Calculated volume per atom and elastic constant C33 of crystals of space group P-3m1

The table below gives calculated volume per atom and elastic constant C33 for 8 crystals of space group P-3m1, obtained with SevenNet-0 as implemented in SevenNet 0.13.0.

| crystal | volume per atom (Å³) | C33 (GPa) |
|---|---|---|
| Ti6C5N | 10.09 | 446.0 |
| ZnCu2SiO4 | 10.91 | 426.1 |
| Hf6C5N | 12.42 | 411.9 |
| Zr6C5N | 13.03 | 395.1 |
| Co2RuSi6 | 13.61 | 231.9 |
| Ca2PbH6 | 13.36 | 70.1 |
| K5LiF6 | 17.75 | 57.0 |
| K2TiF6 | 15.61 | 38.6 |

Of the crystals listed, K2TiF6 has the lowest elastic constant C33 (38.6 GPa) and Ti6C5N the highest (446.0 GPa). On the whole, elastic constant C33 and volume per atom move in opposite directions: where the elastic constant C33 is higher, the volume per atom tends to be smaller. The trend does not hold for Co2RuSi6 and Ca2PbH6. Although Co2RuSi6 has the higher elastic constant C33 of the two (231.9 GPa versus 70.1 GPa), its volume per atom of 13.61 Å³ is larger than that of Ca2PbH6 (13.36 Å³). The 3 crystals that contain carbon have a mean elastic constant C33 of 417.7 GPa. For the remaining entries the mean is 164.7 GPa.